Calculated mean nearest-neighbour distance and surface energy of films that contain silicon

This table gives the mean nearest-neighbour distance and surface energy of 13 films that contain silicon, as obtained from SevenNet-l3i5 calculations carried out in SevenNet.

```json
[
  {"crystal": "HfSiO4(110)", "crystal structure": "F-43m", "film": "8.7 Å", "mean nearest-neighbour distance (Å)": 1.68, "surface energy (J/m²)": 1.49},
  {"crystal": "ZrSiO4(110)", "crystal structure": "F-43m", "film": "11.7 Å", "mean nearest-neighbour distance (Å)": 1.69, "surface energy (J/m²)": 1.33},
  {"crystal": "Ge2SiN4(010)", "crystal structure": "P2_1/m", "film": "6.1 Å", "mean nearest-neighbour distance (Å)": 1.73, "surface energy (J/m²)": 2.10},
  {"crystal": "Y2Si2O7(110)", "crystal structure": "C2/m", "film": "5.4 Å", "mean nearest-neighbour distance (Å)": 1.75, "surface energy (J/m²)": 1.04},
  {"crystal": "SiPbC2(11-20)", "crystal structure": "P6_3mc", "film": "5.1 Å", "mean nearest-neighbour distance (Å)": 1.85, "surface energy (J/m²)": 0.61},
  {"crystal": "ZrSiC2(11-20)", "crystal structure": "R3m", "film": "9.9 Å", "mean nearest-neighbour distance (Å)": 1.95, "surface energy (J/m²)": 0.79},
  {"crystal": "SiGe2C(11-20)", "crystal structure": "P3m1", "film": "5.4 Å", "mean nearest-neighbour distance (Å)": 2.08, "surface energy (J/m²)": 0.78},
  {"crystal": "NiRuSi2(110)", "crystal structure": "P4/mmm", "film": "6.2 Å", "mean nearest-neighbour distance (Å)": 2.43, "surface energy (J/m²)": 1.13},
  {"crystal": "Pt2SiGe(100)", "crystal structure": "Pmma", "film": "7.3 Å", "mean nearest-neighbour distance (Å)": 2.49, "surface energy (J/m²)": 0.67},
  {"crystal": "WMo3Si8(010)", "crystal structure": "Immm", "film": "3.9 Å", "mean nearest-neighbour distance (Å)": 2.56, "surface energy (J/m²)": 1.22},
  {"crystal": "TaWSi3Ge(010)", "crystal structure": "Amm2", "film": "6.9 Å", "mean nearest-neighbour distance (Å)": 2.60, "surface energy (J/m²)": 1.39},
  {"crystal": "HfTaSi(010)", "crystal structure": "Ima2", "film": "9.5 Å", "mean nearest-neighbour distance (Å)": 2.60, "surface energy (J/m²)": 2.37},
  {"crystal": "HfTiSi2Ge2(100)", "crystal structure": "C2", "film": "8.8 Å", "mean nearest-neighbour distance (Å)": 2.62, "surface energy (J/m²)": 1.33}
]
```

We find no clear connection between the surface energy and the mean nearest-neighbour distance for these crystals. Among the crystals in the table, HfTiSi2Ge2(100) has the largest mean nearest-neighbour distance (2.62 Å) and HfSiO4(110) has the smallest mean nearest-neighbour distance (1.68 Å).